Results for crystals of space group P6_3/mmc that contain sulfur: band gaps

Runs in GPAW 26.7.0 with r2SCAN gave the band gaps of the 7 crystals of space group P6_3/mmc that contain sulfur listed in the table. The calculations started from structures already relaxed with PBE+D3(BJ). Mean atomic mass was not a result of the runs. It was worked out from each formula.

```
crystal  mean atomic mass (u)  band gap (eV)
WS2                        83           0.99
TaS2                       82           0.00
InS                        73           1.19
MoS2                       53           0.87
NbS2                       52           0.00
GaS                        51           1.83
TiS2                       37           0.00
```

The mean atomic mass of MoS2 (53 u) was close to that of NbS2 (52 u). Their band gap still differed clearly, at 0.87 eV against 0.00 eV. In this table, knowing the mean atomic mass of a crystal said little about its band gap.